Calculated values (PBE, the unnamed code) of the volume per atom and maximum zone-centre phonon frequency without LO shift are listed for 12 crystals of space group Pm-3n.

| crystal | volume per atom (Å³) | max. phonon at Γ, no LO shift (cm⁻¹) |
|---|---|---|
| Zr3Au | 21.0 | 235.40 |
| Ta3Au | 18.0 | 208.51 |
| Nb3Au | 17.9 | 215.33 |
| Nb3Ir | 17.2 | 287.42 |
| Ti3Ir | 15.8 | 317.89 |
| V3Au | 14.4 | 226.43 |
| V3Ir | 13.7 | 324.92 |
| V3As | 13.2 | 287.28 |
| ZnPd3O4 | 11.9 | 582.98 |
| Ni3HgO4 | 10.6 | 488.97 |
| ZnNi3O4 | 9.6 | 602.91 |
| MgNi3O4 | 9.5 | 619.97 |

Range of the volume per atom: from 9.5 Å³ for MgNi3O4 to 21.0 Å³ for Zr3Au. The volume per atom tends to be smaller where the maximum zone-centre phonon frequency without LO shift is higher. Counterexample: Zr3Au and Nb3Au. Maximum zone-centre phonon frequency without LO shift: 235.40 cm⁻¹ and 215.33 cm⁻¹. Volume per atom: 21.0 Å³ and 17.9 Å³. So Zr3Au has the higher maximum zone-centre phonon frequency without LO shift and yet the larger volume per atom. A further counterexample is Nb3Ir compared with V3Au. Its maximum zone-centre phonon frequency without LO shift is higher (287.42 cm⁻¹ against 226.43 cm⁻¹), and its volume per atom is nevertheless larger (17.2 Å³ against 14.4 Å³). For the 3 crystals that contain nickel, the volume per atom averages 9.9 Å³. For the remaining crystals it averages 15.9 Å³.